Listed below are 6 crystals with the wurtzite structure that contain sulfur with their shear modulus, bulk modulus and lattice parameter a, all calculated in VASP with PBE.

| crystal | shear modulus (GPa) | bulk modulus (GPa) | a (Å) |
|---|---|---|---|
| CdS | 17 | 53.95 | 4.20 |
| MgS | 20 | 55.77 | 4.05 |
| ZnS | 32 | 69.39 | 3.85 |
| PdS | 7 | 81.73 | 3.62 |
| BeS | 65 | 92.39 | 3.44 |
| HfS | 22 | 102.39 | 3.43 |

CdS has the largest lattice parameter a in the table (4.20 Å). The smallest belongs to HfS (3.43 Å). The bulk modulus and the lattice parameter a put the crystals in exactly opposite orders.